# Computed band gap, electron affinity and ionisation energy across films that contain oxygen

Calculated values of band gap, electron affinity and ionisation energy are given for 7 films that contain oxygen. The calculations used r2SCAN+D3(BJ)-ATM in the unnamed code.

```
crystal,crystal structure,film,band gap (eV),electron affinity (eV),ionisation energy (eV)
AlGaCu2O4(11-20),P-3m1,7.4 Å,1.2,3.42,4.67
SiGeN2O(001),P2_1,19.2 Å,3.3,3.42,6.70
Mg4VO5(001),I4/m,4.2 Å,0.3,1.63,1.90
ThSiO4(110),I4_1/amd,10.1 Å,4.7,2.52,7.27
TiO2(101),I4_1/amd,14.0 Å,2.8,4.98,7.75
Bi2SeO6(110),Ccce,8.0 Å,3.1,3.71,6.85
Li2O(311),antifluorite,13.8 Å,3.1,1.22,4.32
```

The ionisation energy and the electron affinity broadly move together: crystals with a higher ionisation energy generally have a larger electron affinity. ThSiO4(110) and AlGaCu2O4(11-20) run against this: ThSiO4(110) has the higher ionisation energy (7.27 eV against 4.67 eV), yet its electron affinity is smaller, 2.52 eV against 3.42 eV. Of all the entries, TiO2(101) has the largest electron affinity, at 4.98 eV. The smallest electron affinity, 1.22 eV, is found for Li2O(311).